## Crystals of three elements: shear modulus and c-axis phonon-limited resistivity at 300 K

We list 8 crystals of three elements in the table below. Each row shows the shear modulus and c-axis phonon-limited resistivity at 300 K of one crystal. These values were computed with PBEsol in the unnamed plane-wave code.

```
crystal   structure  shear modulus (GPa)  c-axis phonon-limited resistivity at 300 K (μΩ cm)
Ta2Al3Ni       R-3m               127.10                                                  19
TiTaMo2        P4mm                79.46                                                  19
GaMo2C          R3m               120.73                                                  39
Nb2Mo3N5      P-6m2               200.62                                                  61
Al2RuMo5      P-4m2               124.96                                                  19
NbMoGe4      P4/mmm               132.47                                                  53
InNi2Cu      I4/mmm                60.85                                                   3
NiAgIr2      P4/mmm                95.72                                                  16
```

As a rule, a higher shear modulus goes with a higher c-axis phonon-limited resistivity at 300 K in this table. Ta2Al3Ni and GaMo2C form an exception. Ta2Al3Ni has the higher shear modulus of the two, with 127.10 GPa against 120.73 GPa. Its c-axis phonon-limited resistivity at 300 K, however, is lower, with 19 μΩ cm against 39 μΩ cm. The mean c-axis phonon-limited resistivity at 300 K is 38 μΩ cm for the 5 crystals that contain molybdenum. It is 13 μΩ cm for all other crystals.